The table lists the mean nearest-neighbour distance, shear modulus and minimum optical phonon frequency of 10 crystals of three elements, calculated with PET-OMAD-S in UPET.

| crystal | structure | mean nearest-neighbour distance (Å) | shear modulus (GPa) | min. optical phonon at Γ (cm⁻¹) |
|---|---|---|---|---|
| NaPN2 | I-42d | 1.84 | 87.14 | 150 |
| ZrZnAg2 | Heusler | 2.81 | 21.33 | 112 |
| CuPtMo6 | Pm-3 | 2.48 | 103.36 | 104 |
| Al6RhIr | P-6m2 | 2.68 | 45.28 | 103 |
| Ta2PC | P6_3/mmc | 2.29 | 134.63 | 90 |
| TaSbO5 | Pm | 1.92 | 64.26 | 61 |
| InAgAu4 | R3 | 2.89 | 22.00 | 56 |
| Al4SbAs3 | P3m1 | 2.49 | 31.33 | 46 |
| Ga2In5N7 | R3m | 2.07 | 57.05 | 40 |
| Ti3AlGe | Pm-3m | 2.51 | 33.83 | -107 |

No crystal in the table exceeds the shear modulus of Ta2PC, which is 134.63 GPa, and none falls below that of ZrZnAg2, which is 21.33 GPa. Sorted by mean nearest-neighbour distance, the crystals fall roughly into the reverse order by shear modulus. A larger mean nearest-neighbour distance usually comes with a lower shear modulus. The tendency does not hold for CuPtMo6 and TaSbO5. The mean nearest-neighbour distance of CuPtMo6, 2.48 Å, is larger than that of TaSbO5, 1.92 Å, but its shear modulus, 103.36 GPa, is higher than the 64.26 GPa of TaSbO5. Another exception is Al6RhIr. Its mean nearest-neighbour distance of 2.68 Å is larger than the 2.49 Å of Al4SbAs3, yet its shear modulus, 45.28 GPa, is higher than that of Al4SbAs3 (31.33 GPa). Of the crystals in the table, 3 contain aluminium. Their mean shear modulus is 36.81 GPa, against 69.97 GPa for the remaining crystals. CuPtMo6 and Ti3AlGe have nearly the same mean nearest-neighbour distance (2.48 Å and 2.51 Å) but clearly different shear moduli (103.36 GPa and 33.83 GPa).

Where a phonon frequency in the table is negative, it is to be read as imaginary, and the structure is then not stable in this form.